The table holds Fermi velocities for 9 crystals of space group R-3m. The values come from PBE calculations run in GPAW. Structures had been relaxed with PBEsol before these calculations. Unlike the other columns, the mean atomic mass needs no calculation beyond the formula.

| crystal | mean atomic mass (u) | mean Fermi velocity (×10⁵ m/s) |
|---|---|---|
| BaGaAg2 | 105.70 | 5.630 |
| Mn2TeS | 67.38 | 2.376 |
| MnFe3 | 55.62 | 2.846 |
| In2CS | 68.43 | 5.886 |
| Tl2CS | 113.21 | 6.125 |
| TaNbC2 | 74.47 | 7.526 |
| AuPd | 151.69 | 5.132 |
| CoPt | 127.01 | 4.060 |
| Hg2SeS | 128.05 | 5.661 |

The highest Fermi velocity in the table belongs to TaNbC2 (7.526 ×10⁵ m/s), the lowest to Mn2TeS (2.376 ×10⁵ m/s). No clear link between mean atomic mass and Fermi velocity appears here. Mn2TeS (mean atomic mass 67.38 u) and In2CS (mean atomic mass 68.43 u) are close in mean atomic mass but differ clearly in Fermi velocity, 2.376 ×10⁵ m/s against 5.886 ×10⁵ m/s. For the 3 crystals that contain carbon, the mean Fermi velocity is 6.512 ×10⁵ m/s, against 4.284 ×10⁵ m/s for the others.